**Calculated distance to the site's neighbours, change in volume per atom and maximum gap near the Fermi level of point defects in crystals that contain oxygen**

Calculated values (LDA, SIESTA 5.4.2) of the distance to the site's neighbours, change in volume per atom and maximum gap near the Fermi level are tabulated for 12 point defects in crystals that contain oxygen.

```
crystal    crystal structure                                             defect  mean distance to neighbours (Å)  change in volume (%)  max. gap near the Fermi level (eV)
SiO2                   I-4m2                                             20% Ag                             1.99                  14.6                                4.99
SiGeN2O                 P2_1                                            16.7% B                             1.54                  −2.3                                3.73
BaMoO4                I4_1/a                         Na-doped, cell of 24 atoms                             2.60                  −4.0                                3.71
BaSrZr2O6               Imm2                                            8.33% F                             2.18                   0.9                                3.55
Bi2BrClO2               P4mm                         Hf-doped, cell of 24 atoms                             2.07                  −0.7                                2.45
Ta2O5                   C2/c                                              10% N                             1.94                   1.2                                2.20
NaCaBO3                 C2/c                                           16.7% Cl                             1.91                  25.0                                2.02
TiO2                  rutile  12.5% In, +1.2% biaxial strain in the (001) plane                             2.13                   2.1                                1.90
MgZnO2                  Pmma    12.5% Al, +2% biaxial strain in the (100) plane                             1.89                   0.1                                1.47
Mg3Zn4O7                  Cm                                            14.3% N                             1.99                   0.7                                1.31
ZnO                 wurtzite                         Zr-doped, cell of 36 atoms                             1.99                   3.1                                1.11
ZnIn4CdO8              F-43m                                            12.5% N                             2.15                   0.8                                0.42
```

NaCaBO3 with 16.7% Cl has the largest change in volume per atom (25.0 %) and Na-doped BaMoO4 the smallest change in volume per atom (−4.0 %). The change in volume per atom is of no clear help in judging the maximum gap near the Fermi level for these crystals.